In this table, 10 films with (010) faces appear with their electron affinity and ionisation energy. None of the numbers were measured. All were calculated with PBE0@PBE in GPAW 26.7.0. For the crystal structures, a prior relaxation with r2SCAN was used.

```
crystal          crystal structure    film  electron affinity (eV)  ionisation energy (eV)
HgP4(010)                   P2_1/c  15.6 Å                    3.86                    5.61
TlAgSe(010)                   Pnma   6.9 Å                    3.41                    5.76
ZnCd2Te2Se(010)               Imm2   6.6 Å                    3.46                    6.04
AlIn2AsP2(010)                  Cm   4.1 Å                    3.01                    6.29
AlGaIn2P4(010)                  Cm   4.0 Å                    3.05                    6.40
Lu2Se3(010)                   Immm  11.0 Å                    3.38                    6.53
BiSI(010)                     Pnma   8.4 Å                    3.38                    7.11
AlGa4InN6(010)                  Cm  14.7 Å                    3.60                    7.18
In2O3(010)                    Pbcn   8.3 Å                    5.63                    8.00
LaTaO4(010)                   P2/c   5.7 Å                    1.24                    8.33
```

- Of all entries, In2O3(010) has the largest electron affinity (5.63 eV) and LaTaO4(010) the smallest (1.24 eV).
- As far as this table goes, ionisation energy does not follow electron affinity in any clear way.
- For TlAgSe(010) the electron affinity is 3.41 eV, for BiSI(010) it is 3.38 eV, almost the same. The ionisation energy differs clearly, with 5.76 eV for TlAgSe(010) and 7.11 eV for BiSI(010).